Here are calculated work function and density of states near the Fermi level for 14 films that contain aluminium. The calculations were done with r2SCAN in VASP 6.6.1. The crystal structures were relaxed with PBEsol before these calculations.

```
crystal	crystal structure	film	work function (eV)	DOS within 0.2 eV of the Fermi level (states/eV per atom)
Al4InCo(001)	–	13 Å, In at the surface	4.0	0.520
TiAl2(001)	I4_1/amd	12.1 Å	4.4	0.437
Al3Cd2B10(11-20)	–	8 Å, Cd at the surface	4.3	0.208
MgAl2Cu(001)	Cmcm	3.6 Å	4.2	0.760
TiAlCoRh(110)	P4mm	4.2 Å	4.6	0.698
La5Al3In2Ge5(110)	–	8 Å, In at the surface	3.7	0.480
TaAlRu2(110)	P4/mmm	8.7 Å	4.7	0.521
Al4Cu(001)	Immm	7.0 Å	4.1	0.398
AlB2(11-20)	–	8 Å, Al at the surface	4.9	0.179
TiAlCoNi(110)	P4mm	4.1 Å	4.6	0.722
Al6Ni(11-20)	R-3m	5.6 Å	4.3	0.391
Al2Ru(10-10)	CdI2 type	4.9 Å	4.5	0.563
TiAlSi(001)	–	7 Å, Al at the surface	4.5	0.759
AlIn2Sb2N(100)	I-4m2	4.1 Å	4.4	0.180
```

Density of states near the Fermi level ranges from 0.179 states/eV per atom for AlB2(11-20) up to 0.760 states/eV per atom for MgAl2Cu(001). I looked for a link between work function and density of states near the Fermi level here and did not find a clear one. Averaged over the 4 crystals that contain titanium, the density of states near the Fermi level is 0.654 states/eV per atom, against 0.420 states/eV per atom for the rest.